### Density and lattice parameter a computed for a set of crystals of space group P31m that contain nitrogen

Below are the density and lattice parameter a of 8 crystals of space group P31m that contain nitrogen. They were calculated with SevenNet 0.13.0, using SevenNet-l3i5. Mean atomic masses were taken from the formulas and did not come from the calculations.

| crystal | density (g/cm³) | a (Å) | mean atomic mass (u) |
|---|---|---|---|
| AlIn5N6 | 6.3 | 6.0669 | 57.1 |
| Zr3HfNb2C3N3 | 8.2 | 5.5316 | 59.7 |
| AlIn2B3N6 | 5.2 | 5.2117 | 31.1 |
| AlB5N6 | 3.4 | 4.6183 | 13.8 |
| Sc3AlIn2N6 | 4.6 | 6.0401 | 39.6 |
| Al5GaN6 | 3.7 | 5.4409 | 24.1 |
| Zr3Hf2NbC3N3 | 9.0 | 5.5796 | 66.8 |
| AlGa5N6 | 5.5 | 5.5410 | 38.3 |

Crystals with a larger lattice parameter a mostly had a higher mean atomic mass as well. One exception was AlIn5N6: its lattice parameter a was larger than that of Zr3Hf2NbC3N3 (6.0669 Å against 5.5796 Å), yet its mean atomic mass was lower (57.1 u against 66.8 u). The mean lattice parameter a was 5.7729 Å for the 3 crystals that contain indium, and 5.3423 Å for the rest.